# Maximum gap near the Fermi level and maximum atomic spin moment of point defects in crystals that contain oxygen

rev-vdW-DF2 calculations in VASP gave the maximum gap near the Fermi level and maximum atomic spin moment listed here for 9 point defects in crystals that contain oxygen. Relaxation of the structures was done earlier with PBEsol, not with the method used here.

```
crystal,crystal structure,defect,max. gap near the Fermi level (eV),max. spin moment of an atom (μB)
GaIn3O6,R3,"F interstitial, cell of 41 atoms",1.28,0.128
ZrHfGeSnO8,I-4,"H interstitial, cell of 25 atoms",1.11,0.291
SrO2,Cmcm,"Sc-doped, cell of 48 atoms",2.02,0.508
BaZrO3,cubic perovskite,16.7% N,1.85,0.518
TiSiO4,C2,12.5% N,2.48,0.518
LaSc2RuO6,R3,25% Zr,1.54,0.534
Zr3HfO8,P-4m2,"Hf vacancy, cell of 47 atoms",3.43,0.536
NbVO5,Cc,"V vacancy, cell of 27 atoms",0.88,1.172
Sr2NiMoO6,I4/m,"In-doped, cell of 40 atoms",0.45,1.436
```

There is no clear link between maximum atomic spin moment and maximum gap near the Fermi level here. At 1.436 μB, the maximum atomic spin moment of In-doped Sr2NiMoO6 is the largest in the table. At 0.128 μB, that of the F interstitial in GaIn3O6 is the smallest.